Calculated mean nearest-neighbour distance and density for crystals of space group I4/m that contain oxygen

Here we look at 10 crystals of space group I4/m that contain oxygen. Their mean nearest-neighbour distance and density were calculated with PET-OMat-S in UPET 0.3.1 and are given in the table. The column with the mean atomic mass needs no calculation, since the formula fixes it.

| crystal | mean nearest-neighbour distance (Å) | mean atomic mass (u) | density (g/cm³) |
|---|---|---|---|
| Na4IrO4 | 2.0999 | 38.69 | 4.61 |
| Sr2ZrTiO6 | 2.1250 | 41.03 | 5.16 |
| Sr2NiTeO6 | 2.0953 | 45.75 | 5.91 |
| Ba2LaVO6 | 2.1549 | 56.05 | 5.96 |
| Sr2PdTeO6 | 2.1189 | 50.53 | 6.08 |
| Ba2CaWO6 | 2.1723 | 59.46 | 6.39 |
| Sr2NiWO6 | 2.0955 | 51.38 | 6.67 |
| Sr2HfSnO6 | 2.1880 | 56.84 | 6.83 |
| Sr2TaGaO6 | 2.1282 | 52.19 | 6.84 |
| Sr2PtTeO6 | 2.1834 | 59.39 | 7.12 |

Sr2PtTeO6 has the highest density here, 7.12 g/cm³, while Na4IrO4 has the lowest density, 4.61 g/cm³. On the whole, the density goes up with the mean atomic mass: where the mean atomic mass is higher, the density tends to be higher too. The tendency does not hold everywhere. Compare Ba2CaWO6 and Sr2TaGaO6: the mean atomic mass is 59.46 u for Ba2CaWO6 and 52.19 u for Sr2TaGaO6, while the density is 6.39 g/cm³ for Ba2CaWO6 and 6.84 g/cm³ for Sr2TaGaO6, so the density of Ba2CaWO6 is lower. The atoms of Ba2CaWO6 are heavier on average, yet each takes up 15.5 Å³, compared with 12.7 Å³ for Sr2TaGaO6. Density is the mean atomic mass divided by the volume per atom, and here the difference in volume is large enough to make Ba2CaWO6 the less dense crystal. The series Sr2NiTeO6 5.91 g/cm³, Sr2PdTeO6 6.08 g/cm³, Sr2PtTeO6 7.12 g/cm³ swaps one element for the next one down its group, and each step raises the density. The 7 crystals that contain strontium have a mean density of 6.37 g/cm³, the others one of 5.65 g/cm³.

A calculation of this type does not establish that a crystal can be made, and some of the crystals considered here exist only on paper.